Calculated Poisson's ratio and lattice parameter c across crystals of the NiAs type

Covered here: 10 crystals of the NiAs type, each with its Poisson's ratio and lattice parameter c as calculated by MACE-MPA-0 in MACE.

| crystal | Poisson's ratio | c (Å) |
|---|---|---|
| SmY | 0.24 | 11.581 |
| CoRh | 0.28 | 8.424 |
| MgTe | 0.30 | 6.862 |
| AlAs | 0.31 | 6.161 |
| PaN | 0.38 | 6.024 |
| PtBi | 0.38 | 5.588 |
| PtSb | 0.38 | 5.554 |
| NiTe | 0.33 | 5.347 |
| NiS | 0.40 | 5.299 |
| NiSe | 0.41 | 5.256 |

NiSe has the highest Poisson's ratio in the table, at 0.41, and SmY the lowest, at 0.24. In general, a higher Poisson's ratio goes with a smaller lattice parameter c in this table. PaN and NiTe run against this tendency: PaN has the higher Poisson's ratio of the two (0.38 against 0.33), yet its lattice parameter c is larger (6.024 Å against 5.347 Å). For NiS 0.40, NiSe 0.41, NiTe 0.33, where one element moves down its group, the Poisson's ratio does not move consistently one way.